### Sheets that contain tin: minimum direct gap and mean nearest-neighbour distance

For this exercise we computed the minimum direct gap and mean nearest-neighbour distance of 10 sheets that contain tin with PBE+D3(BJ), using VASP 6.6.1, and collected the results in the following table.

```
crystal                      form  minimum direct gap (eV)  mean nearest-neighbour distance (Å)
HgSnTeSe             single layer                      0.3                                 2.79
GeSn3Se7S            single layer                      0.5                                 2.63
TiSn2Se2S4           single layer                      0.6                                 2.53
Pt2SnSe5S            single layer                      1.3                                 2.50
ZnSn3O4                  3 layers                      1.4                                 2.12
SnS2        turned 180°, S over S                      1.7                                 2.58
ZnSnBr6                  3 layers                      1.9                                 2.63
SnPbO2               single layer                      2.5                                 2.28
SnO2        turned 180°, O over O                      2.8                                 2.12
ZnSnO2               single layer                      3.3                                 2.07
```

As for the minimum direct gap, the two ends of the range are marked by ZnSnO2 with 3.3 eV and by HgSnTeSe with 0.3 eV. Crystals with a larger minimum direct gap tend to have a smaller mean nearest-neighbour distance. Not every pair follows the trend. Compare ZnSnBr6 and Pt2SnSe5S: the minimum direct gap is 1.9 eV for ZnSnBr6 and 1.3 eV for Pt2SnSe5S, while the mean nearest-neighbour distance is 2.63 Å and 2.50 Å, so here the mean nearest-neighbour distance is larger for the crystal whose minimum direct gap is larger. Averaged over the 4 crystals that contain selenium, the minimum direct gap comes to 0.7 eV, compared with 2.3 eV for the rest of the table.